Data: density and mean nearest-neighbour distance of crystals of two elements

Calculated density and mean nearest-neighbour distance of 18 crystals of two elements are given below. Method: PET-OMAD-S+D3(BJ). Program: UPET. Mean atomic mass is fixed by the formula and is not a calculated quantity.

```
crystal,structure,density (g/cm³),mean atomic mass (u),mean nearest-neighbour distance (Å)
OsAs2,Pnnm,11.488,113.4,2.42
SnO2,P4_2/nmc,7.443,50.2,2.03
In2O3,C2/m,7.093,55.5,2.08
BaO,rock salt,6.262,76.7,2.73
ZrO2,Pca2_1,6.197,41.1,2.06
YN,rock salt,6.118,51.5,2.41
InSb,zinc blende,5.891,118.3,2.79
CdSe,wurtzite,5.828,95.7,2.61
InAs,zinc blende,5.751,94.9,2.61
AsP,R3m,5.071,52.9,2.41
Al2Fe,I4/mmm,5.048,36.6,2.44
ZnS,wurtzite,4.330,48.7,2.30
MgO,rock salt,3.662,20.2,2.09
GeO2,Pccn,3.655,34.9,1.73
SiC7,P-43m,3.463,14.0,1.62
Si3N4,P6_3/m,3.214,20.0,1.73
SiS2,P3_221,2.562,30.7,2.13
AlP,zinc blende,2.410,29.0,2.35
```

Density: maximum 11.488 g/cm³ (OsAs2), minimum 2.410 g/cm³ (AlP). Crystals with a higher mean atomic mass mostly have a higher density as well. The tendency does not hold for CdSe and SnO2. Although the mean atomic mass of CdSe (95.7 u) is higher than that of SnO2 (50.2 u), its density (5.828 g/cm³) is lower than that of SnO2 (7.443 g/cm³). CdSe has heavier atoms than SnO2 yet the lower density. With density equal to mean atomic mass over volume per atom, the explanation is the space each atom of CdSe occupies, 27.26 Å³ against 11.21 Å³.